# Calculated minimum direct gaps for crystals that contain indium

The numbers below are calculated, not measured: minimum direct gaps for 7 crystals that contain indium, obtained with G0W0@PBE in VASP. The crystal structures were relaxed beforehand with PBEsol, not with the method used for these values. The mean atomic mass isn't a calculated result. It follows directly from the chemical formula.

```
crystal  structure  minimum direct gap (eV)  mean atomic mass (u)
BaIn2P2   P6_3/mmc                      0.6                    86
Ga2InN3      I-4m2                      1.4                    49
Ga2InP3         Cm                      1.8                    58
ScInN2         R3m                      2.0                    47
InBN2        I-42d                      2.9                    38
GaInO3    P6_3/mmc                      3.1                    47
ScInO3        P3m1                      3.4                    42
```

In this set, ScInO3 has the largest minimum direct gap, 3.4 eV, and BaIn2P2 the smallest, 0.6 eV. There is a general tendency for the mean atomic mass to be lower when the minimum direct gap is larger, but it is a tendency, not a strict rule. Compare Ga2InP3 with Ga2InN3. Although Ga2InP3 has the larger minimum direct gap, 1.8 eV against 1.4 eV, its mean atomic mass of 58 u is higher than that of Ga2InN3, 49 u.